## Crystals that contain carbon: volume per atom and formation energy

The table gives calculated values of the volume per atom and formation energy for 9 crystals that contain carbon. The calculations were done in SIESTA with LDA.

| crystal | volume per atom (Å³) | formation energy (eV/atom) |
|---|---|---|
| TiTa2W2C5 (C2/m) | 10.30 | -0.506 |
| In2CS (P3m1) | 20.28 | 0.217 |
| Hf2NbWC4 (C2/m) | 11.11 | -0.737 |
| Ti4WC2N3 (R3m) | 9.49 | -1.609 |
| Nb2MoCN2 (P3m1) | 10.41 | -1.029 |
| TaPC2 (P3m1) | 12.84 | 0.418 |
| Ta3CN2 (P-6m2) | 10.62 | -1.350 |
| TaVCN (P3m1) | 9.71 | -1.009 |
| Mo3PC2 (R32) | 11.44 | -0.214 |

Looking at the volume per atom, the two ends of the range are In2CS with 20.28 Å³ and Ti4WC2N3 with 9.49 Å³. As a rough trend, the formation energy is higher for crystals whose volume per atom is larger. An exception is Ta3CN2: its volume per atom is larger than that of TiTa2W2C5 (10.62 Å³ against 10.30 Å³), yet its formation energy is lower (-1.350 eV/atom against -0.506 eV/atom). A mean volume per atom of 10.06 Å³ is found for the 4 crystals that contain nitrogen, while the other crystals have a mean of 13.19 Å³. With LDA, the volumes usually come out a little smaller than the measured values, so the densities are a little too high. These results do not show whether each crystal can be produced in practice, and some of the structures exist only on paper.